**Band gaps of crystals that contain oxygen**

For 12 crystals that contain oxygen, I calculated band gaps with LDA in FLEUR MaX-R8.1, and the table collects them. For the structures themselves, a prior relaxation with PBEsol was used. The column for mean atomic mass doesn't depend on the calculations at all, only on the formula.

| crystal | band gap (eV) | mean atomic mass (u) |
|---|---|---|
| La2TeSO (I-4m2) | 1.54 | 90.70 |
| NdOF (R-3m) | 0.00 | 59.75 |
| ZnCdO2 (Pmc2_1) | 0.00 | 52.45 |
| BaTi2SnO6 (Fm-3m) | 1.44 | 44.78 |
| NaLaO2 (I4_1/amd) | 3.00 | 48.47 |
| Y2TeO2 (I4/mmm) | 1.02 | 67.48 |
| SrTiO3 (P4mm) | 1.80 | 36.70 |
| NaLiTaNbO6 (R3) | 3.10 | 39.98 |
| Sr2TiNbO6 (P4/mmm) | 0.00 | 41.20 |
| LaGaO3 (cubic perovskite) | 3.35 | 51.33 |
| Ti2O3 (R-3c) | 0.00 | 28.75 |
| BaVO3 (cubic perovskite) | 0.00 | 47.25 |

Band gap and mean atomic mass show no clear relation here. Mean band gap: 2.63 eV for the 3 crystals that contain lanthanum, 0.82 eV for all the others.

As with any calculation of this kind, it is not clear from these results whether all of these crystals can be made. Some have never been made.